**Calculated minimum optical phonon frequency, volume per atom, formation energy and maximum zone-centre phonon frequency without LO shift for crystals that contain strontium**

PBE calculations in VASP gave the minimum optical phonon frequency, volume per atom, formation energy and maximum zone-centre phonon frequency without LO shift listed here for 12 crystals that contain strontium.

\begin{tabular}{lrrrrr}
\hline
crystal & structure & min. optical phonon at Γ (cm⁻¹) & volume per atom (Å³) & formation energy (eV/atom) & max. phonon at Γ, no LO shift (cm⁻¹) \\
\hline
SrReH9 & P6\_3/mmc & 50.6 & 9.3 & -0.2517 & 2096 \\
SrLi2Ta2O7 & I4/mmm & 68.5 & 12.2 & -2.8216 & 757 \\
SrLaNbZnO6 & F-43m & -226.7 & 13.1 & -2.6870 & 807 \\
SrCdF4 & P4/mmm & 103.5 & 15.3 & -3.0389 & 363 \\
Sr2PdO3 & Immm & -142.5 & 15.5 & -2.0682 & 595 \\
BaSrVSnO6 & P3m1 & -132.2 & 15.7 & -2.2488 & 620 \\
SrCeO3 & P3m1 & 107.2 & 15.7 & -3.1216 & 497 \\
SrZnSi3 & I4mm & 106.2 & 19.6 & -0.1643 & 332 \\
SrAu5 & P6/mmm & 40.0 & 21.9 & -0.4613 & 165 \\
SrGa2P2 & P6\_3/mmc & 50.0 & 22.9 & -0.6661 & 303 \\
Sr6BiAsN2 & Fm-3m & -31.2 & 28.0 & -0.8667 & 382 \\
Sr3In & Fm-3m & 49.7 & 40.7 & -0.1405 & 112 \\
\hline
\end{tabular}

Sr3In tops the table in volume per atom with 40.7 Å³, while SrReH9 is at the bottom with 9.3 Å³. On the whole, the maximum zone-centre phonon frequency without LO shift is lower where the volume per atom is larger. Not all crystals follow this. BaSrVSnO6 has a larger volume per atom than SrCdF4 (15.7 Å³ against 15.3 Å³) but a higher maximum zone-centre phonon frequency without LO shift (620 cm⁻¹ against 363 cm⁻¹). The 5 crystals that contain oxygen have a mean volume per atom of 14.4 Å³, the others one of 22.5 Å³. In this table a negative frequency denotes an imaginary mode. Its presence means the structure is unstable as given.